The table lists 6 crystals of three elements with their minimum direct gap, mean nearest-neighbour distance and density. We calculated these values with PBE, using Quantum ESPRESSO. Unlike the other columns, the mean atomic mass comes from the formula.

| crystal | minimum direct gap (eV) | mean nearest-neighbour distance (Å) | mean atomic mass (u) | density (g/cm³) |
|---|---|---|---|---|
| LaOF (half-Heusler) | 4.9 | 2.50 | 58 | 6.006 |
| Zn2CdS3 (P3m1) | 1.4 | 2.38 | 57 | 4.265 |
| RbAlO2 (Fd-3m) | 3.4 | 2.16 | 36 | 3.577 |
| TiMnO3 (R-3) | 1.5 | 1.94 | 30 | 4.559 |
| Ga2SiO5 (Pnma) | 3.3 | 1.72 | 31 | 4.383 |
| Al2SiO5 (Pnma) | 5.1 | 1.69 | 20 | 3.132 |

In most cases, the crystals with a higher mean atomic mass also have a larger mean nearest-neighbour distance. Ga2SiO5 and TiMnO3 run against this trend. Ga2SiO5 has the higher mean atomic mass (31 u against 30 u). Yet its mean nearest-neighbour distance is smaller (1.72 Å against 1.94 Å). The mean nearest-neighbour distance spans from 1.69 Å for Al2SiO5 to 2.50 Å for LaOF.